## Films that contain titanium, calculated mean nearest-neighbour distance and surface energy

Below are mean nearest-neighbour distance and surface energy of 8 films that contain titanium. We calculated them with SevenNet at the SevenNet-l3i5 level.

```
crystal          crystal structure    film  mean nearest-neighbour distance (Å)  surface energy (J/m²)
TiNbO4(100)                  I-4m2   7.8 Å                                 1.91                   0.61
HfTiN(100)                  Pmn2_1   7.8 Å                                 2.07                   1.62
HfTi2CN2(10-10)              P-3m1  10.7 Å                                 2.07                   2.51
TiNiSi4(11-20)                R-3m   5.5 Å                                 2.38                   1.51
TiTaSi4(110)                  F222   8.2 Å                                 2.49                   2.29
TiPtSi2(010)                Pmn2_1  11.3 Å                                 2.50                   1.39
TiCo(110)                CsCl type  10.5 Å                                 2.52                   1.40
ZrTiSi2(100)                Pmn2_1   7.4 Å                                 2.54                   1.81
```

Sorting by mean nearest-neighbour distance does not bring any clear order into the surface energy. TiTaSi4(110) and TiPtSi2(010) have nearly the same mean nearest-neighbour distance, 2.49 Å and 2.50 Å. Their surface energy differs clearly: 2.29 J/m² against 1.39 J/m².